# Calculated effective electron mass, minimum direct gap and formation energy of crystals that contain bismuth

For each of 7 crystals that contain bismuth, the workflow calculated the effective electron mass, minimum direct gap and formation energy with PBE, using SIESTA. The results are collected in the following table.

<table>
<tr><th>crystal</th><th>electron mass (mₑ)</th><th>minimum direct gap (eV)</th><th>formation energy (eV/atom)</th></tr>
<tr><td>Cd2AgBiO4 (Pmc2_1)</td><td>0.7</td><td>1.16</td><td>-0.851</td></tr>
<tr><td>Y2AlBiO6 (Fm-3m)</td><td>0.6</td><td>1.86</td><td>-2.260</td></tr>
<tr><td>ScPb2BiO6 (Imm2)</td><td>0.6</td><td>0.95</td><td>-1.588</td></tr>
<tr><td>AlBi3O6 (R3)</td><td>1.5</td><td>2.44</td><td>-1.482</td></tr>
<tr><td>ScBiN2 (C2/m)</td><td>0.4</td><td>0.86</td><td>-0.632</td></tr>
<tr><td>Li3Bi (P6_3/mmc)</td><td>0.3</td><td>0.74</td><td>-0.469</td></tr>
<tr><td>ScBiO3 (R32)</td><td>2.5</td><td>2.31</td><td>-2.392</td></tr>
</table>

The largest effective electron mass in this set belongs to ScBiO3 (2.5 mₑ), and the smallest effective electron mass belongs to Li3Bi (0.3 mₑ). As a broad tendency, the crystals with a larger minimum direct gap are also the ones with a larger effective electron mass, though not in every case. The tendency does not hold for Y2AlBiO6 and Cd2AgBiO4. Here the crystal with the larger minimum direct gap is Y2AlBiO6 (1.86 eV against 1.16 eV), but the effective electron mass of Y2AlBiO6 (0.6 mₑ) is smaller than that of Cd2AgBiO4 (0.7 mₑ).